## Lattice parameter a and density of crystals of the NiAs type that contain selenium

The table lists the lattice parameter a and density of 11 crystals of the NiAs type that contain selenium, calculated with MACE-MPA-0 in MACE 0.3.16. Unlike the other columns, the mean atomic mass is not calculated but taken from the formula.

```
crystal  a (Å)  mean atomic mass (u)  density (g/cm³)
MgSe     3.874                  51.6             4.07
GaSe     3.872                  74.3             5.63
SnSe     4.200                  98.8             5.87
VSe      3.763                  65.0             6.02
TiSe     3.442                  63.4             6.09
ZnSe     3.784                  72.2             6.19
CuSe     3.783                  71.3             6.88
FeSe     3.810                  67.4             6.98
ZrSe     3.562                  85.1             7.02
CoSe     3.659                  69.0             7.63
HfSe     3.484                 128.7            11.04
```

Among these crystals, the lattice parameter a is largest for SnSe (4.200 Å) and smallest for TiSe (3.442 Å). Crystals with a larger lattice parameter a tend to have a lower density. The tendency does not hold for FeSe and VSe. Although FeSe has a larger lattice parameter a, 3.810 Å against 3.763 Å, its density of 6.98 g/cm³ is higher than the 6.02 g/cm³ of VSe. In the series TiSe 3.442 Å, ZrSe 3.562 Å, HfSe 3.484 Å, the lattice parameter a does not change in one direction down the group.